# Calculated work function, mean nearest-neighbour distance and surface energy across films with (001) faces

GPAW was used to compute the work function, mean nearest-neighbour distance and surface energy of 7 films with (001) faces with PBE. The table collects the results.

```
crystal    crystal structure    film  work function (eV)  mean nearest-neighbour distance (Å)  surface energy (J/m²)
RuGe(001)              P2_13   4.9 Å               4.667                               2.4133                   1.28
Ge(001)                Pm-3m   8.1 Å               4.390                               2.6469                   0.42
Al(001)                  fcc  10.0 Å               4.293                               2.8582                   0.95
CoWP(001)               Pnma   6.7 Å               4.286                               2.2589                   2.45
HfSi(001)               Pnma  13.1 Å               4.044                               2.5725                   2.32
ZrC(001)           rock salt  14.1 Å               4.028                               2.3030                   1.59
Nb(001)                  bcc   6.6 Å               3.613                               2.7747                   2.59
```

There is a clear trend. A larger work function tends to come with a lower surface energy. A few crystals may break it. CoWP(001) and ZrC(001) go against the trend. The work function is 4.286 eV for CoWP(001) and 4.028 eV for ZrC(001). But the surface energy is 2.45 J/m² for CoWP(001) and 1.59 J/m² for ZrC(001), so it is higher for CoWP(001). Similar work function does not mean similar surface energy. Al(001) and CoWP(001) show this, with a work function of 4.293 eV and 4.286 eV but a surface energy of 0.95 J/m² and 2.45 J/m².